Gathered in the table are 9 films with (110) faces, together with their mean nearest-neighbour distance and work function as calculated with VASP using PBE.

```
crystal       crystal structure                    film  mean nearest-neighbour distance (Å)  work function (eV)
Fe(110)                     bcc                   4.0 Å                                2.419                 4.8
AlNi2Sb(110)               Pmm2                   4.8 Å                                2.461                 4.4
MgHg2(110)               I4/mmm                   5.5 Å                                2.989                 4.0
FeCo(110)                     –  8 Å, Co at the surface                                2.400                 4.8
NaBi(110)                     –  7 Å, Na at the surface                                3.412                 3.8
In(110)                     fcc                  10.1 Å                                3.231                 3.8
AlInCu(110)                   –  8 Å, In at the surface                                2.515                 4.2
Ta(110)                     bcc                   9.3 Å                                2.784                 4.8
CdO(110)              rock salt                  10.1 Å                                2.311                 4.9
```

The data suggest that the work function is generally smaller in crystals whose mean nearest-neighbour distance is larger. A counterexample is provided by Ta(110), whose mean nearest-neighbour distance is larger than that of AlNi2Sb(110) (2.784 Å against 2.461 Å) while its work function is larger (4.8 eV against 4.4 eV).